The following entries cover 13 elemental crystals. Their volume per atom, elastic constant C12 and density are calculated values, obtained with PET-OMat-S in UPET.

\begin{tabular}{lrrrr}
\hline
crystal & structure & volume per atom (Å³) & C12 (GPa) & density (g/cm³) \\
\hline
Ca & I4/mmm & 42.063 & 18 & 1.582 \\
Na & I4/mmm & 36.935 & 7 & 1.034 \\
Sn & diamond & 36.831 & 26 & 5.352 \\
Bi & Pm-3m & 35.257 & 18 & 9.843 \\
Y & fcc & 32.331 & 29 & 4.566 \\
Pa & I4/mmm & 24.730 & 107 & 15.514 \\
Se & Pm-3m & 22.785 & 53 & 5.755 \\
As & R-3m & 22.568 & 37 & 5.513 \\
Hf & P6/mmm & 22.257 & 74 & 13.317 \\
Li & fcc & 20.085 & 14 & 0.574 \\
Nb & P6/mmm & 18.709 & 144 & 8.246 \\
Ta & P6/mmm & 18.655 & 169 & 16.107 \\
Si & Ia-3 & 18.420 & 46 & 2.532 \\
\hline
\end{tabular}

The elastic constant C12 is highest for Ta and lowest for Na, the two values being 169 GPa and 7 GPa. Crystals with a higher elastic constant C12 tend to have a higher density as well, although the relation is not strict. One exception is Si: its elastic constant C12 of 46 GPa is higher than the 18 GPa of Bi, but its density, 2.532 g/cm³, is lower than that of Bi, 9.843 g/cm³.